## Fermi velocity and density of states near the Fermi level across a set of crystals of space group P-6m2

For this exercise we calculated the Fermi velocity and density of states near the Fermi level of 7 crystals of space group P-6m2 with revTPSS, using VASP 6.6.1, and collected the results in the table. Before the calculations, all structures were relaxed with a different method, PBE. The mean atomic mass is included for comparison. It is taken from the formula and does not depend on the calculations.

```
crystal  mean Fermi velocity (×10⁵ m/s)  DOS within 0.2 eV of the Fermi level (states/eV per atom)  mean atomic mass (u)
Cu2TeSe                            6.17                                                       0.57                 83.42
Ni2TeSe                            4.19                                                       0.63                 80.99
MnZn3                              3.98                                                       0.66                 62.77
Co2PI                              3.06                                                       0.76                 68.94
CoNiPd                             2.49                                                       1.12                 74.68
Fe2CoNi                            2.37                                                       1.13                 57.33
Fe2CoPd                            2.31                                                       1.26                 69.26
```

Of the crystals in the table, Fe2CoPd has the highest density of states near the Fermi level, 1.26 states/eV per atom, and Cu2TeSe has the lowest, 0.57 states/eV per atom. Check the ranking: by Fermi velocity and by density of states near the Fermi level, the crystals stand in exactly opposite order. Among the crystals that contain cobalt, 4 in number, the density of states near the Fermi level averages 1.07 states/eV per atom. The other crystals average 0.62 states/eV per atom.